Results for films that contain sulfur: mean nearest-neighbour distance, surface energy and work function

We calculated the mean nearest-neighbour distance, surface energy and work function of 12 films that contain sulfur with PBE, using the unnamed plane-wave code, and the results are given below.

| crystal | crystal structure | film | mean nearest-neighbour distance (Å) | surface energy (J/m²) | work function (eV) |
|---|---|---|---|---|---|
| MgHgS2(110) | P4/mmm | 16.3 Å | 2.651 | 0.2 | 4.8 |
| NaCr2S4(110) | P2/m | 14.9 Å | 2.395 | 0.3 | 4.9 |
| ZnCuS2(11-20) | P3m1 | 5.6 Å | 2.232 | 0.4 | 5.8 |
| ReMoTe2S2(110) | Imm2 | 5.1 Å | 2.483 | 0.4 | 4.6 |
| Sn2SeS(11-20) | R-3m | 6.3 Å | 2.809 | 0.5 | 4.2 |
| ZnCu2PbS4(100) | I-4 | 11.1 Å | 2.290 | 0.5 | 5.0 |
| Pb3Se2S(001) | Immm | 6.5 Å | 2.975 | 0.5 | 4.5 |
| YbS(001) | rock salt | 11.3 Å | 2.750 | 0.5 | 2.6 |
| Zr3Te2S(10-10) | R32 | 3.7 Å | 2.708 | 0.8 | 4.1 |
| TaPbS2(11-20) | P6_3/mmc | 6.8 Å | 2.531 | 1.0 | 4.1 |
| CeS(110) | rock salt | 22.1 Å | 2.822 | 1.2 | 2.4 |
| Ni3S2(0001) | R32 | 9.5 Å | 2.223 | 1.2 | 5.3 |

The smallest work function in the table belonged to CeS(110) (2.4 eV), the largest to ZnCuS2(11-20) (5.8 eV). Where the mean nearest-neighbour distance was larger, the work function was usually smaller. Pb3Se2S(001) and YbS(001) went against this. Pb3Se2S(001) had the larger mean nearest-neighbour distance, 2.975 Å against 2.750 Å, but its work function, 4.5 eV, was larger than the 2.6 eV of YbS(001). A close match in mean nearest-neighbour distance between Sn2SeS(11-20) and CeS(110), 2.809 Å and 2.822 Å, did not carry over to the work function, which was 4.2 eV and 2.4 eV.